## Computed densities of states near the Fermi level for crystals that contain nickel

The table lists the densities of states near the Fermi level of 9 crystals that contain nickel, calculated with PBEsol in CP2K. The mean atomic mass was derived from the formula rather than computed.

| crystal | structure | mean atomic mass (u) | DOS within 0.2 eV of the Fermi level (states/eV per atom) |
|---|---|---|---|
| Al3Ni5 | Cmmm | 47 | 0.42 |
| NiAg2Sn | Pmn2_1 | 98 | 0.47 |
| InNi2BiO6 | R3 | 54 | 0.48 |
| In2NiSn | P3m1 | 102 | 0.51 |
| AlTlNi6N2 | P4/mmm | 61 | 0.54 |
| BaNiCuAs2 | I-4m2 | 82 | 0.56 |
| LuAlNiRe | F-43m | 112 | 0.81 |
| Ni2WMo | Pmm2 | 99 | 0.84 |
| Ni2Ir7 | P-31m | 163 | 1.22 |

Crystals with a higher density of states near the Fermi level mostly had a higher mean atomic mass as well. This did not hold for AlTlNi6N2 and NiAg2Sn. AlTlNi6N2 had a higher density of states near the Fermi level (0.54 states/eV per atom, against 0.47 states/eV per atom for NiAg2Sn), and yet its mean atomic mass was lower: 61 u against 98 u.

A further exception appeared when BaNiCuAs2 was compared with In2NiSn. Despite the higher density of states near the Fermi level of BaNiCuAs2 (0.56 states/eV per atom, against 0.51 states/eV per atom for In2NiSn), the mean atomic mass of BaNiCuAs2 came out lower: 82 u for BaNiCuAs2 and 102 u for In2NiSn. The lowest density of states near the Fermi level in the table belonged to Al3Ni5 (0.42 states/eV per atom), the highest to Ni2Ir7 (1.22 states/eV per atom).